### Debye temperature and density of crystals that contain nickel

Using LAMMPS with EAM, the Debye temperature and density were calculated for 11 crystals that contain nickel. The table shows the results.

| crystal | elastic Debye temperature (K) | density (g/cm³) |
|---|---|---|
| Co4Ni5Cu3 (Pmm2) | 427.3 | 8.90 |
| NiCu (P4/mmm) | 426.2 | 8.95 |
| CoNiCu (Cm) | 405.4 | 8.85 |
| Co5Ni4Pt (P3m1) | 365.2 | 10.56 |
| Fe4Co2NiPd (Pmma) | 324.5 | 8.79 |
| Fe2CoNi2Pd3 (Amm2) | 322.1 | 9.84 |
| Fe3Ni4Pd4Pt (Pmm2) | 317.4 | 11.17 |
| Co2NiPt (Amm2) | 311.2 | 13.26 |
| Co2NiPt (R3m) | 309.9 | 12.86 |
| NiCu2Pt (P4/mmm) | 308.1 | 13.52 |
| CoNiPt2 (R-3m) | 279.7 | 16.49 |

For the density, the extremes are CoNiPt2 at 16.49 g/cm³ and Fe4Co2NiPd at 8.79 g/cm³. On the whole, the Debye temperature is lower where the density is higher. Compare NiCu with Fe4Co2NiPd. The density of NiCu is higher (8.95 g/cm³ against 8.79 g/cm³), while its Debye temperature is higher (426.2 K against 324.5 K). Splitting the table, the 6 crystals that contain platinum give a mean density of 12.98 g/cm³ and the remaining ones 9.07 g/cm³. Although NiCu and Fe4Co2NiPd match closely in density, at 8.95 g/cm³ and 8.79 g/cm³, their Debye temperature is clearly different, 426.2 K against 324.5 K.